# Single layers with their calculated energy above the bulk, mean nearest-neighbour distance and density of states near the Fermi level

Listed are 14 single layers and their energy above the bulk, mean nearest-neighbour distance and density of states near the Fermi level. The calculations used PBE+D3(BJ) and were carried out in the unnamed plane-wave code.

```
crystal     energy above the bulk (J/m²)  mean nearest-neighbour distance (Å)  DOS within 0.2 eV of the Fermi level (states/eV per atom)
NbWTe4                               0.7                               2.7433                                                      0.658
NbWSe2S2                             0.6                               2.4640                                                      0.552
Mo4Te6SeS                            0.6                               2.6237                                                      0.326
NbSe2                                0.6                               2.6018                                                      0.889
Ta3VSe8                              0.6                               2.5413                                                      0.409
Ta2PdSe3S3                           0.5                               2.4470                                                      0.150
ZrHfTaSe6                            0.5                               2.6332                                                      0.322
HfTeS                                0.4                               2.6551                                                      0.221
TaSnSe2S2                            0.4                               2.5329                                                      0.429
NbSnSe2S2                            0.4                               2.5263                                                      0.390
As4P3I3                              0.4                               2.4564                                                      0.377
Ca2CuBr2O2                           0.3                               2.3908                                                      0.120
VBrO                                 0.3                               2.1343                                                      0.776
Ti2Br3Cl3                            0.2                               2.4779                                                      0.744
```

The density of states near the Fermi level and the energy above the bulk show no clear relation in this table.